**Crystals of space group Cm compared by formation energy and mean nearest-neighbour distance**

Each row is one of 9 crystals of space group Cm, with its calculated formation energy and mean nearest-neighbour distance. The method was PBEsol, and the program was VASP.

\begin{tabular}{lrr}
\hline
crystal & formation energy (eV/atom) & mean nearest-neighbour distance (Å) \\
\hline
In3AsPN & 0.019 & 2.3378 \\
Ga2In2BiP3 & -0.127 & 2.4585 \\
Ga4SbAs2P & -0.251 & 2.4239 \\
AlGaInP3 & -0.370 & 2.3850 \\
AlGa4As3P2 & -0.372 & 2.3876 \\
Al3Ga3As4P2 & -0.405 & 2.4019 \\
Ca2AsP5 & -0.639 & 2.3936 \\
Pt8Si7Ge & -0.707 & 2.4253 \\
Mg3Zn3Cd2O8 & -1.801 & 1.9923 \\
\hline
\end{tabular}

At the top for formation energy stands In3AsPN, with 0.019 eV/atom. At the bottom stands Mg3Zn3Cd2O8, with -1.801 eV/atom. Formation energy and mean nearest-neighbour distance show no clear relation in this table. The 3 crystals that contain indium have a mean formation energy of -0.159 eV/atom. The others average -0.696 eV/atom.